The maximum atomic spin moments of 6 crystals that contain bismuth are shown below. They were computed with FLEUR at the PW91 level. Before the calculations, all structures were relaxed with PBE. The column for mean atomic mass is taken from the formula of each crystal. It is not a calculated result.

\begin{tabular}{lrrr}
\hline
crystal & structure & mean atomic mass (u) & max. spin moment of an atom (μB) \\
\hline
GdBi2BrO4 & P4/mmm & 90 & 6.9 \\
NdBi2BrO4 & P4/mmm & 88 & 3.0 \\
Cr2BiP & P-6m2 & 86 & 2.8 \\
BiFeO3 & cubic perovskite & 63 & 2.6 \\
RuBiO3 & cubic perovskite & 72 & 0.7 \\
TiBiO3 & cubic perovskite & 61 & 0.0 \\
\hline
\end{tabular}

Crystals with a larger maximum atomic spin moment mostly have a higher mean atomic mass as well. BiFeO3 goes against this tendency when set beside RuBiO3. Its maximum atomic spin moment is larger (2.6 μB against 0.7 μB). Its mean atomic mass is lower (63 u against 72 u). The smallest maximum atomic spin moment is found for TiBiO3, with 0.0 μB. The largest is found for GdBi2BrO4, with 6.9 μB.